**Computed band gap and mean nearest-neighbour distance for sheets that contain selenium**

Each row of the table belongs to one of 12 sheets that contain selenium and gives band gap and mean nearest-neighbour distance, calculated with PBE+D3(BJ) in VASP.

```
crystal                        form  band gap (eV)  mean nearest-neighbour distance (Å)
TiSn2Se5S              single layer            0.0                                 2.60
Pt3Te2Se4      parallel, Se over Se            0.0                                 2.58
TiTeSe         parallel, Se over Te            0.0                                 2.61
HfTeSe      turned 180°, Te over Se            0.0                                 2.74
Hf4Te3Se4S                 2 layers            0.0                                 2.67
ScAuSeS                    3 layers            0.0                                 2.47
TaBiSe2S2              single layer            0.0                                 2.57
NbSeO                  single layer            0.0                                 2.26
SnSe2          parallel, Se over Se            0.7                                 2.73
MoTeSe      turned 180°, Se over Mo            0.7                                 2.60
GaInSe2     turned 180°, Se over Ga            1.0                                 2.57
Hg3AsSe4I              single layer            1.8                                 2.58
```

In this table the mean nearest-neighbour distance and the band gap show no clear relation.